We calculated the band gap, Young's modulus, bulk modulus and mean nearest-neighbour distance of 12 crystals of space group C2/m with PBEsol in Quantum ESPRESSO. The table reports the results.

| crystal | band gap (eV) | Young's modulus (GPa) | bulk modulus (GPa) | mean nearest-neighbour distance (Å) |
|---|---|---|---|---|
| Sc3AlN4 | 0.2 | 382 | 219 | 2.156 |
| Sc2Si2O7 | 4.4 | 191 | 168 | 1.713 |
| TiO2 | 2.8 | 173 | 195 | 1.851 |
| KHgTe | 0.4 | 18 | 21 | 3.038 |
| Mg3ZnSe4 | 0.8 | 105 | 69 | 2.679 |
| YScN2 | 0.0 | 331 | 184 | 2.283 |
| Mg3As2 | 0.8 | 67 | 56 | 2.663 |
| CoSi | 0.0 | 290 | 232 | 2.303 |
| Na3ScIn2S6 | 1.8 | 77 | 52 | 2.668 |
| KY2AgO4 | 2.0 | 81 | 98 | 2.347 |
| Na3Li3Br2Cl4 | 4.8 | 40 | 27 | 2.614 |
| MoP2 | 0.0 | 313 | 196 | 2.380 |

The Young's modulus and the bulk modulus mostly rise together in this table. Compare YScN2 with CoSi. The Young's modulus is 331 GPa for YScN2 and 290 GPa for CoSi. The bulk modulus, however, is 184 GPa for YScN2 and 232 GPa for CoSi, so it is lower for YScN2. At 382 GPa, the Young's modulus of Sc3AlN4 is the highest in the table. At the other end stands KHgTe, with 18 GPa.

Band gaps calculated with PBEsol are usually smaller than measured ones.